This table lists 7 point defects in crystals that contain barium. For each one it gives the density of states near the Fermi level, distance to the site's neighbours and change in volume per atom. All values were calculated with r2SCAN in VASP.

| crystal | crystal structure | defect | DOS within 0.4 eV of the Fermi level (states/eV per atom) | mean distance to neighbours (Å) | change in volume (%) |
|---|---|---|---|---|---|
| Ba2TaSnO6 | P4/mmm | 25% K | 0.08 | 2.94 | −4.206 |
| BaIr2P2 | I4/mmm | 25% As | 0.40 | 2.51 | 2.109 |
| BaAl9Fe2 | P6/mmm | 16.7% Au | 0.41 | 2.61 | 2.065 |
| BaSn5 | P6/mmm | 20% Ge | 0.44 | 2.99 | −4.488 |
| BaPd2As2 | P4/mmm | 12.5% Sb | 0.49 | 2.77 | 2.061 |
| BaRh2As2 | I4/mmm | 25% Ru | 0.53 | 2.41 | 0.274 |
| BaRh2 | cubic Laves | Sr-doped, cell of 24 atoms | 1.06 | 3.22 | −0.457 |

For the distance to the site's neighbours, the two ends are Sr-doped BaRh2 at 3.22 Å and BaRh2As2 with 25% Ru at 2.41 Å. The change in volume per atom and the distance to the site's neighbours mostly pull in opposite directions. The crystals with the larger change in volume per atom tend to have the smaller distance to the site's neighbours. But look at BaAl9Fe2 with 16.7% Au and BaRh2As2 with 25% Ru. BaAl9Fe2 with 16.7% Au has the larger change in volume per atom, 2.065 % against 0.274 %. Yet its distance to the site's neighbours is larger: 2.61 Å against 2.41 Å.